The table lists the Fermi velocity, Drude plasma energy and product of resistivity and mean free path of 7 crystals of space group Cmcm, calculated with PBE in VASP 6.6.1.

```
crystal  mean Fermi velocity (×10⁵ m/s)  Drude plasma energy (eV)  resistivity × mean free path (×10⁻¹⁶ Ω m²)
ScGe                              4.390                     3.816                                      15.849
SrPb                              4.907                     2.914                                      34.123
MoB                               5.680                     6.671                                       7.196
BaGe                              3.610                     2.028                                      55.474
CaGe                              4.228                     3.130                                      26.688
CaSi                              3.730                     2.949                                      25.437
SrPd                              3.537                     2.166                                      48.505
```

Where the Fermi velocity is higher, the Drude plasma energy is usually higher as well. SrPb has a higher Fermi velocity than CaGe (4.907 ×10⁵ m/s against 4.228 ×10⁵ m/s). Its Drude plasma energy, at 2.914 eV, is nevertheless lower than the 3.130 eV of CaGe. MoB has the highest Fermi velocity in the table (5.680 ×10⁵ m/s). The lowest belongs to SrPd (3.537 ×10⁵ m/s).